### A computational survey of lattice parameter a and density in crystals of space group Fm-3m

I calculated the lattice parameter a and density of 7 crystals of space group Fm-3m with MS2 in VASP 6.6.1 and list the results in the table below.

| crystal | a (Å) | density (g/cm³) |
|---|---|---|
| InPd6Sn | 7.9439 | 11.55 |
| InAg6Sn | 8.3162 | 10.17 |
| InCu6Sn | 7.5568 | 9.46 |
| TiSnPb2O6 | 7.9852 | 8.83 |
| Ba2ZrHfO6 | 8.3540 | 7.30 |
| Cs2AgBiCl6 | 10.8065 | 4.19 |
| Na2NiF6 | 7.4999 | 3.44 |

I find no clear relation between the lattice parameter a and the density in this set. A nearly identical lattice parameter a (7.5568 Å for InCu6Sn, 7.4999 Å for Na2NiF6) does not imply a similar density: the values are 9.46 g/cm³ and 3.44 g/cm³.